For 18 crystals that contain tungsten, the mean nearest-neighbour distance, formation energy and density of states near the Fermi level were calculated with LDA in SIESTA, and the results are collected below.

```
crystal,structure,mean nearest-neighbour distance (Å),formation energy (eV/atom),DOS within 0.2 eV of the Fermi level (states/eV per atom)
TiWO4,Cmmm,1.9552,-2.92,0.563
WGeSe4,P2/m,2.5312,-0.24,0.372
Ti2W2CN,I-4m2,2.0244,-0.77,0.741
Co5RuW2,Amm2,2.4748,-0.17,0.858
Hf2TaWC4,C2/m,2.2080,-0.76,0.303
In2W2PC,Amm2,2.4086,0.20,0.514
WN,WC type,2.1732,-0.73,0.485
Ta3WC4,Pmmm,2.1931,-0.52,0.344
WMoS4,P2/m,2.4051,-0.86,0.311
VWSi4,C2/m,2.5419,-0.49,0.320
W2Ge3C5,I-4m2,1.9835,0.60,0.361
WMoN2,P6_3/mmc,2.1514,-0.92,0.356
NbWO4,Cmmm,1.9796,-2.66,0.457
NbAlWC,P-3m1,2.2848,-0.32,0.392
In2W2GeP,Amm2,2.5773,0.06,0.462
NbWO5,I4mm,1.8605,-2.54,0.261
WMoN,R3m,2.1331,-0.62,0.535
TaWTe4,P-6m2,2.7461,-0.14,0.540
```

Among these crystals, TiWO4 has the lowest formation energy, −2.92 eV/atom, and W2Ge3C5 the highest, 0.60 eV/atom. On the whole, the formation energy is higher where the mean nearest-neighbour distance is larger, although the rule is not strict.

One exception is WMoS4, which has a larger mean nearest-neighbour distance than W2Ge3C5 (2.4051 Å against 1.9835 Å) but a lower formation energy (−0.86 eV/atom against 0.60 eV/atom). The comparison of W2Ge3C5 with NbWO4 shows that a similar mean nearest-neighbour distance (1.9835 Å and 1.9796 Å) does not imply a similar formation energy (0.60 eV/atom and −2.66 eV/atom).